We calculated the longitudinal speed of sound, bulk modulus and heat capacity at 300 K of 17 crystals that contain aluminium with PET-OMAD-S in UPET 0.3.1. The table gives the values.

| crystal | structure | longitudinal speed of sound (km/s) | bulk modulus (GPa) | isobaric heat capacity at 300 K (J/(K·mol of atoms)) |
|---|---|---|---|---|
| Sc2AlIn5 | I4/mmm | 4.072 | 73 | 24.92 |
| TiAlPd2 | Heusler | 5.098 | 158 | 24.25 |
| AlIn4Sb5 | I-4m2 | 3.618 | 43 | 23.93 |
| LiAlAu2 | Heusler | 3.561 | 103 | 23.66 |
| TiAlCu2 | Heusler | 5.599 | 132 | 23.60 |
| AlCuAg | P3m1 | 4.875 | 111 | 23.44 |
| HfAl3 | Cu3Au type | 5.093 | 106 | 23.31 |
| Al2Se3 | R-3c | 5.298 | 80 | 23.26 |
| Ti3Al | Cu3Au type | 6.097 | 104 | 23.20 |
| AlRh | NiAs type | 5.725 | 171 | 22.93 |
| LiScAl6 | Fm-3m | 7.295 | 72 | 22.76 |
| Al4Ru3Os | Im-3m | 6.083 | 213 | 22.46 |
| Al2CoOs | P4/mmm | 6.035 | 209 | 22.18 |
| Al3Ru2 | I4/mmm | 6.628 | 179 | 22.14 |
| AlGa2Cu3O6 | C2/m | 6.481 | 168 | 19.11 |
| NbAlO4 | P2/c | 7.862 | 205 | 17.90 |
| TiAlN2 | P-4m2 | 8.914 | 195 | 17.60 |

Of the crystals in the table, Sc2AlIn5 had the highest heat capacity at 300 K, at 24.92 J/(K·mol of atoms), and TiAlN2 the lowest heat capacity at 300 K, at 17.60 J/(K·mol of atoms). Crystals with a higher heat capacity at 300 K mostly had a lower longitudinal speed of sound. The tendency did not hold for Sc2AlIn5 and LiAlAu2. Although the heat capacity at 300 K of Sc2AlIn5 was higher (24.92 J/(K·mol of atoms), compared with 23.66 J/(K·mol of atoms)), its longitudinal speed of sound came out higher (4.072 km/s, compared with 3.561 km/s). A further deviation appeared when TiAlPd2 was compared with AlCuAg. The longitudinal speed of sound of TiAlPd2 came out higher (5.098 km/s against 4.875 km/s), although TiAlPd2 had the higher heat capacity at 300 K (24.25 J/(K·mol of atoms) against 23.44 J/(K·mol of atoms)).